Table of mean nearest-neighbour distance, effective electron mass and effective hole mass for crystals of space group Cc

The table lists the mean nearest-neighbour distance, effective electron mass and effective hole mass of 9 crystals of space group Cc, calculated with PBEsol in VASP. Unlike the other columns, the mean atomic mass is fixed by the chemical formula.

| crystal | mean nearest-neighbour distance (Å) | electron mass (mₑ) | hole mass (mₑ) | mean atomic mass (u) |
|---|---|---|---|---|
| AlGaInSb3 | 2.68 | 0.023 | 0.06 | 96.13 |
| Cd3TeSeS | 2.59 | 0.061 | 0.15 | 95.98 |
| Au2GeS3 | 2.27 | 0.159 | 0.37 | 93.79 |
| Cd2PbS3 | 2.56 | 0.757 | 1.02 | 88.03 |
| SiGeAs2O | 1.98 | 0.338 | 0.51 | 53.31 |
| Ge2N2O | 1.80 | 0.310 | 1.83 | 37.85 |
| MgZn3O4 | 1.97 | 0.203 | 0.67 | 35.56 |
| MgInSiN3 | 1.86 | 0.280 | 1.02 | 34.87 |
| Na4SnO3 | 2.17 | 1.367 | 1.89 | 32.33 |

The mean atomic mass and the mean nearest-neighbour distance tend to rise together. Compare Ge2N2O with Na4SnO3: the mean atomic mass is 37.85 u and 32.33 u, so Ge2N2O has the higher mean atomic mass. The mean nearest-neighbour distance of Ge2N2O (1.80 Å) is nevertheless smaller than that of Na4SnO3 (2.17 Å).